Films with (100) faces that contain germanium compared by density of states near the Fermi level, surface energy and work function

Here we have 8 films with (100) faces that contain germanium. For each one, the density of states near the Fermi level, surface energy and work function were calculated with PBEsol in VASP.

| crystal | crystal structure | film | DOS within 0.2 eV of the Fermi level (states/eV per atom) | surface energy (J/m²) | work function (eV) |
|---|---|---|---|---|---|
| Hf3Ge2(100) | P4/mbm | 10.7 Å | 0.873 | 2.392 | 3.93 |
| TiGe2(100) | Fddd | 3.8 Å | 0.675 | 1.644 | 4.07 |
| ZrTiSi2Ge2(100) | C2 | 6.5 Å | 0.570 | 1.736 | 4.15 |
| YCo2Ge2(100) | I4/mmm | 5.9 Å | 0.905 | 2.047 | 4.21 |
| Si2Ge4Sn3C(100) | Imm2 | 8.0 Å | 0.406 | 0.906 | 4.51 |
| NiPdSiGe(100) | Pmn2_1 | 8.3 Å | 0.433 | 1.583 | 4.67 |
| NiPdGe(100) | Pmn2_1 | 5.9 Å | 0.629 | 1.571 | 4.78 |
| NiPtGe(100) | Pmmn | 9.8 Å | 0.551 | 1.362 | 4.84 |

Now compare the density of states near the Fermi level with the surface energy. Crystals whose density of states near the Fermi level is higher mostly have a higher surface energy too. This is a tendency, not a strict rule. Not every pair follows this. For TiGe2(100), the density of states near the Fermi level is 0.675 states/eV per atom, above the 0.570 states/eV per atom of ZrTiSi2Ge2(100). But the surface energy of TiGe2(100) is 1.644 J/m², which is lower than the 1.736 J/m² of ZrTiSi2Ge2(100).